## Crystals of space group P2/m that contain selenium: calculated volume per atom, density and lattice parameter b

For 10 crystals of space group P2/m that contain selenium, the volume per atom, density and lattice parameter b given below were obtained from PBEsol calculations performed with GPAW 26.7.0.

| crystal | volume per atom (Å³) | density (g/cm³) | b (Å) |
|---|---|---|---|
| PdPtTe2Se2 | 21.9 | 9.05 | 3.8744 |
| Pb3TeSe2 | 29.9 | 8.38 | 4.3923 |
| Pb4Te2SeS | 29.9 | 8.29 | 4.3921 |
| Pb6SeS5 | 26.0 | 7.88 | 4.1919 |
| HfCrCuSe4 | 19.5 | 7.41 | 3.6772 |
| Sn4Pb2Te3Se3 | 29.2 | 7.15 | 4.3564 |
| Sn4Pb2Se3S3 | 25.6 | 6.61 | 4.1696 |
| Sn4Te2SeS | 27.7 | 6.30 | 4.2897 |
| Ge4Te2SeS | 22.8 | 5.98 | 4.0180 |
| MnGaSe2I | 25.5 | 5.33 | 3.7183 |

Crystals with a larger volume per atom tend to have a larger lattice parameter b as well. Not all crystals follow this pattern. The volume per atom is larger for MnGaSe2I (25.5 Å³) than for PdPtTe2Se2 (21.9 Å³), whereas the lattice parameter b of MnGaSe2I (3.7183 Å) is smaller than that of PdPtTe2Se2 (3.8744 Å).